Calculated Young's modulus, volume per atom and band gap of crystals of four elements

The table that follows reports the Young's modulus, volume per atom and band gap of 6 crystals of four elements, each calculated with revPBE in SIESTA.

```
crystal     structure  Young's modulus (GPa)  volume per atom (Å³)  band gap (eV)
ScAlAg2O4       P-3m1                  110.9                13.101           1.50
In8CoCuPd2       P422                   59.6                21.199           0.00
LaMgAlAu        F-43m                   48.1                23.685           0.00
MgCdSeS          Pmm2                   44.3                27.452           1.66
GaInCdSe4         I-4                   38.5                29.815           1.17
CaCdSeS          Pmm2                   22.8                31.712           1.83
```

The Young's modulus ranges from 22.8 GPa for CaCdSeS up to 110.9 GPa for ScAlAg2O4. The ranking by Young's modulus is the exact reverse of the ranking by volume per atom for every crystal in the table.

Measured band gaps are usually larger than those obtained with revPBE.